## Computed elastic constant C44, elastic constant C13 and shear modulus of crystals that contain lead

Using PBEsol in the unnamed plane-wave code, we calculated the elastic constant C44, elastic constant C13 and shear modulus of 14 crystals that contain lead, which the table below summarizes.

```
crystal     structure  C44 (GPa)  C13 (GPa)  shear modulus (GPa)
La2TiPbO6         R-3         32       43.0                41.85
ZrTiPb2O6        P4mm         30       83.6                45.29
Hf2SnPbO6      P4/mmm         65       90.8                86.11
ZrTiPb2O6      P4/mmm         78      106.7                89.33
Ti2SnPbO6      P4/mmm         95      126.7                95.64
CaPb3Se2S2     P4/mmm         19       15.8                30.88
ZnPbSeS        P4/mmm         22       30.8                29.41
HfTiPb2O6        P4mm         31       87.2                49.44
Mn3Ge2Pb       P6/mmm         76       72.8                82.66
Ge2Pb3C          P3m1         20       32.2                19.53
Sr2MnPbO6       P-3m1         13       19.2                29.77
Ba3Hf2PbO9     P4/mmm         79       78.2                91.31
LaScPb         I4/mmm         12       35.1                22.04
Ti4HgPbC2       P-6m2         72       64.6                89.13
```

The shear modulus is highest for Ti2SnPbO6 (95.64 GPa) and lowest for Ge2Pb3C (19.53 GPa). Crystals with a higher shear modulus tend to have a higher elastic constant C44 as well. CaPb3Se2S2 departs from this trend. Its shear modulus is higher than that of ZnPbSeS (30.88 GPa against 29.41 GPa), yet its elastic constant C44 is lower (19 GPa against 22 GPa). A further exception involves Sr2MnPbO6 and Ge2Pb3C: Sr2MnPbO6 has the higher shear modulus (29.77 GPa against 19.53 GPa for Ge2Pb3C), while its elastic constant C44 (13 GPa) is lower than that of Ge2Pb3C (20 GPa).